Exercise: mean nearest-neighbour distance and surface energy for films that contain chlorine

We look at 9 films that contain chlorine. The table gives their mean nearest-neighbour distance and surface energy. The values were calculated in UPET 0.3.1 with PET-OMat-S.

```
crystal          crystal structure    film  mean nearest-neighbour distance (Å)  surface energy (J/m²)
NaClO4(001)                   Cmcm  14.2 Å                                1.618                  0.121
Sr2CN2Cl2(010)                C2/m   4.2 Å                                2.063                  0.351
Ni3P2Cl2(010)                 C2/m   4.7 Å                                2.198                  0.414
Cu2AsCl(11-20)                P3m1   8.3 Å                                2.262                  0.034
CdSbS2Cl(001)                 Pnma  19.2 Å                                2.539                  0.223
K2WCl6(111)                  Fm-3m   5.8 Å                                2.591                  0.042
Cs2NaInCl6(110)              Fm-3m   7.4 Å                                2.773                  0.155
LaCl3(0001)                 P6_3/m   8.6 Å                                2.813                  0.273
KNaCl2(11-20)                 R-3m   6.4 Å                                2.858                  0.252
```

Compare the surface energy with the mean nearest-neighbour distance. No clear pattern appears. Of all the crystals, KNaCl2(11-20) has the largest mean nearest-neighbour distance. It is 2.858 Å. At the other end stands NaClO4(001), with 1.618 Å.